# Crystals of space group P-4m2: net spin moments per atom

The table holds net spin moments per atom for 10 crystals of space group P-4m2. The values come from PBEsol calculations run in CP2K 2026.2. The crystal structures were relaxed beforehand with PBE. Mean atomic mass comes from the formula alone, not from the calculations.

| crystal | mean atomic mass (u) | net moment per atom (μB) |
|---|---|---|
| La2CuRuSb4 | 116.2 | 0.000 |
| TiNbO4 | 34.1 | 0.000 |
| Fe2PCl | 44.5 | 1.050 |
| Nb3Co8Mo | 70.5 | 0.000 |
| HfV3O8 | 38.3 | 0.250 |
| KCrCuN2 | 36.5 | 0.400 |
| Mn3IrN | 74.2 | 0.000 |
| La2MnRuSi2 | 81.7 | 0.373 |
| Co2PCl | 46.1 | 0.470 |
| V3C2F | 32.6 | 0.315 |

In this table, mean atomic mass and net spin moment per atom show no clear relation.

Some of these crystals exist only on paper. Calculations of this kind cannot tell which ones can be made.